Table of density of states near the Fermi level and work function for films that contain nitrogen

For this exercise we computed the density of states near the Fermi level and work function of 8 films that contain nitrogen with HSE06, using the unnamed code, and collected the results in the following table. All calculations start from structures that were relaxed with r2SCAN in a previous step.

```
crystal	crystal structure	film	DOS within 0.2 eV of the Fermi level (states/eV per atom)	work function (eV)
ThN(001)	rock salt	10.2 Å	0.36	2.532
Ta2CN(110)	Cmc2_1	12.4 Å	0.33	2.856
HfTiNbN3(11-20)	P3m1	9.3 Å	0.31	2.869
Hf2Ti2C3N(11-20)	R-3m	6.3 Å	0.30	3.032
HfN(10-10)	NiAs type	13.5 Å	0.26	3.894
Hf2NbVN4(010)	Cm	7.8 Å	0.24	3.496
VMoN2(11-20)	P-6m2	8.4 Å	0.23	4.619
Hf2TiN3(100)	P2_1/m	5.4 Å	0.19	3.846
```

As for the density of states near the Fermi level, the two ends of the range are marked by ThN(001) with 0.36 states/eV per atom and by Hf2TiN3(100) with 0.19 states/eV per atom. There is a general tendency in the table for the work function to decrease as the density of states near the Fermi level increases. You can see an exception in HfN(10-10) and Hf2NbVN4(010): HfN(10-10) has the higher density of states near the Fermi level of the two, 0.26 states/eV per atom compared with 0.24 states/eV per atom, and still its work function (3.894 eV) is larger than that of Hf2NbVN4(010) (3.496 eV).